Below are the band gap, longitudinal speed of sound and minimum optical phonon frequency of 12 crystals that contain sulfur. All values were calculated with LDA using GPAW 26.7.0.

```
crystal    structure  band gap (eV)  longitudinal speed of sound (km/s)  min. optical phonon at Γ (cm⁻¹)
LiAlS2          R-3m           2.39                                 7.2                            198.1
MgS         wurtzite           3.36                                 6.3                             84.6
Mg2SnS3        P-3m1           0.85                                 5.9                             77.7
ZnS         wurtzite           2.22                                 5.6                             71.0
NaYS2           R-3m           2.01                                 5.4                            136.7
NaCuS         P4/nmm           0.43                                 5.0                             95.9
BeGaAgS3         P-1           1.84                                 4.7                             41.2
Cd2SnS3        P-3m1           0.00                                 4.6                             69.9
BeCd2Te2S      I-4m2           0.94                                 4.0                             47.8
CsBiS2          R-3m           1.17                                 3.7                             45.9
Pb2SeS        P4/mmm           0.00                                 3.6                             21.4
Hg2SeS         P-4m2           0.00                                 3.2                             21.7
```

Of all entries, LiAlS2 has the highest longitudinal speed of sound, at 7.2 km/s, and Hg2SeS the lowest, at 3.2 km/s. In most cases, the crystals whose longitudinal speed of sound is higher also have a higher minimum optical phonon frequency. Not every pair follows this. For MgS, the longitudinal speed of sound is higher than for NaYS2 (6.3 km/s against 5.4 km/s), but the minimum optical phonon frequency is lower (84.6 cm⁻¹ against 136.7 cm⁻¹). Another such case involves Mg2SnS3 and NaCuS. Although the longitudinal speed of sound of Mg2SnS3 (5.9 km/s) is higher than that of NaCuS (5.0 km/s), the minimum optical phonon frequency of Mg2SnS3 is lower, at 77.7 cm⁻¹ compared with 95.9 cm⁻¹.